Ionisation energy, electron affinity and minimum direct gap across films that contain cadmium

For 7 films that contain cadmium, we calculated the ionisation energy, electron affinity and minimum direct gap. The calculations used PBEsol and were carried out in CP2K 2026.2. These calculations start from structures relaxed with PBE.

| crystal | crystal structure | film | ionisation energy (eV) | electron affinity (eV) | minimum direct gap (eV) |
|---|---|---|---|---|---|
| CdPbTe2(10-10) | R-3m | 6.5 Å | 4.75 | 4.2 | 0.54 |
| HgCdTe2(11-20) | R3m | 4.7 Å | 5.18 | 3.6 | 1.58 |
| CdHgTeS(11-20) | P3m1 | 8.9 Å | 5.32 | 4.3 | 1.04 |
| Cd5Te4Se(010) | R3m | 6.9 Å | 5.36 | 3.9 | 1.42 |
| Cd6Te5Se(10-10) | P31m | 13.9 Å | 5.37 | 4.2 | 1.15 |
| MgZnCd2S2O2(110) | Amm2 | 8.7 Å | 5.59 | 4.4 | 1.17 |
| CdSnO3(001) | C2/m | 14.4 Å | 7.26 | 6.5 | 0.84 |

Look down the table, and a pattern appears. A larger electron affinity generally goes with a higher ionisation energy. CdPbTe2(10-10) and Cd5Te4Se(010) break the pattern. The electron affinity of CdPbTe2(10-10), 4.2 eV, is larger than the 3.9 eV of Cd5Te4Se(010). Even so, its ionisation energy is lower: 4.75 eV against 5.36 eV.